Point defects in crystals that contain iron: change in volume per atom and distance to the site's neighbours

Here we look at 18 point defects in crystals that contain iron. For each of them the table gives the change in volume per atom and distance to the site's neighbours, calculated with EAM in LAMMPS.

```json
[
  {"crystal": "FeAuPd6", "crystal structure": "P4/mmm", "defect": "Pt-doped, cell of 32 atoms", "change in volume (%)": -0.5, "mean distance to neighbours (Å)": 2.751},
  {"crystal": "Fe2CoPd", "crystal structure": "P4/mmm", "defect": "Al-doped, cell of 32 atoms", "change in volume (%)": 1.0, "mean distance to neighbours (Å)": 2.692},
  {"crystal": "Fe6PdPt", "crystal structure": "P4/mmm", "defect": "Ag-doped, cell of 32 atoms", "change in volume (%)": 1.7, "mean distance to neighbours (Å)": 2.648},
  {"crystal": "FeW3", "crystal structure": "Fm-3m", "defect": "Cu-doped, cell of 32 atoms", "change in volume (%)": -0.7, "mean distance to neighbours (Å)": 2.638},
  {"crystal": "FeNi4Pd2Pt", "crystal structure": "P4mm", "defect": "Al-doped, cell of 32 atoms", "change in volume (%)": 0.7, "mean distance to neighbours (Å)": 2.634},
  {"crystal": "Fe", "crystal structure": "I4/mmm", "defect": "3.12% Ni, +3% biaxial strain in the (001) plane", "change in volume (%)": -0.5, "mean distance to neighbours (Å)": 2.631},
  {"crystal": "FeCoNiPt", "crystal structure": "Pmmm", "defect": "Al-doped, cell of 32 atoms", "change in volume (%)": 1.2, "mean distance to neighbours (Å)": 2.611},
  {"crystal": "FeCoNiPd", "crystal structure": "Pmmm", "defect": "25% Cu", "change in volume (%)": 0.4, "mean distance to neighbours (Å)": 2.608},
  {"crystal": "FeCo6Ni5", "crystal structure": "P3m1", "defect": "20% Pd", "change in volume (%)": 3.7, "mean distance to neighbours (Å)": 2.601},
  {"crystal": "Fe2NiPd", "crystal structure": "P4/mmm", "defect": "12.5% Co", "change in volume (%)": 0.0, "mean distance to neighbours (Å)": 2.600},
  {"crystal": "Fe2CoNi", "crystal structure": "Pmm2", "defect": "Al-doped, cell of 24 atoms", "change in volume (%)": 2.0, "mean distance to neighbours (Å)": 2.588},
  {"crystal": "Fe2Ni9Pt", "crystal structure": "Cmmm", "defect": "11.1% Al", "change in volume (%)": 3.5, "mean distance to neighbours (Å)": 2.563},
  {"crystal": "FeNi3", "crystal structure": "Cu3Au type", "defect": "11.1% Mo", "change in volume (%)": 0.7, "mean distance to neighbours (Å)": 2.550},
  {"crystal": "Fe5Ni4Pt", "crystal structure": "P2/m", "defect": "12.5% Cu", "change in volume (%)": 0.4, "mean distance to neighbours (Å)": 2.547},
  {"crystal": "FeCo4Ni4", "crystal structure": "I4/mmm", "defect": "Pd-doped, cell of 27 atoms", "change in volume (%)": 1.6, "mean distance to neighbours (Å)": 2.545},
  {"crystal": "Fe5Co", "crystal structure": "P-3m1", "defect": "20% Cu, −0.8% biaxial strain in the (0001) plane", "change in volume (%)": 0.2, "mean distance to neighbours (Å)": 2.527},
  {"crystal": "Fe3Co", "crystal structure": "R-3m", "defect": "12.5% Ni", "change in volume (%)": 0.1, "mean distance to neighbours (Å)": 2.468},
  {"crystal": "ZrFe2", "crystal structure": "cubic Laves", "defect": "Co-doped, cell of 24 atoms", "change in volume (%)": 0.1, "mean distance to neighbours (Å)": 2.445}
]
```

Of all the crystals listed, Pt-doped FeAuPd6 has the largest distance to the site's neighbours, at 2.751 Å. The smallest distance to the site's neighbours belongs to Co-doped ZrFe2, at 2.445 Å. Knowing the change in volume per atom of a crystal here tells us little about its distance to the site's neighbours. The mean distance to the site's neighbours is 2.655 Å for the 6 crystals that contain palladium, and 2.559 Å for those that do not.